# Films that contain boron: minimum direct gap, electron affinity and mean nearest-neighbour distance

The table covers 11 films that contain boron. Their minimum direct gap, electron affinity and mean nearest-neighbour distance were obtained from calculations with PBEsol in the unnamed code.

```
crystal            crystal structure                    film  minimum direct gap (eV)  electron affinity (eV)  mean nearest-neighbour distance (Å)
Sr2MgB2O6(100)                  C2/m                  11.8 Å                     3.46                     1.0                               1.6566
ScAl2B3N6(11-20)                   –  8 Å, Sc at the surface                     1.92                     1.3                               1.6106
Al3InBAs5(11-20)                 R3m                   3.9 Å                     1.59                     3.9                               2.2997
Ga4BSb2As3(11-20)                R3m                   4.0 Å                     1.48                     3.8                               2.3397
AlGa2BAs4(11-20)                P3m1                   7.7 Å                     1.30                     4.1                               2.2790
InAg2BS4(100)                    I-4                  13.9 Å                     1.14                     3.8                               2.1205
GaBSb2(11-20)                    R3m                   4.0 Å                     1.08                     4.2                               2.2985
B2PN(11-20)                     P3m1                   8.6 Å                     0.87                     4.0                               1.6261
AlB2AsP2(11-20)                 P3m1                   6.7 Å                     0.52                     4.8                               2.0314
In2BAs3(100)                    Imm2                   7.8 Å                     0.49                     4.3                               2.2468
InBP2(11-20)                     R3m                   5.4 Å                     0.45                     4.1                               2.0706
```

In the table, ScAl2B3N6(11-20) has the smallest mean nearest-neighbour distance, 1.6106 Å, and Ga4BSb2As3(11-20) the largest, 2.3397 Å. There is no clear relation between electron affinity and mean nearest-neighbour distance in this table.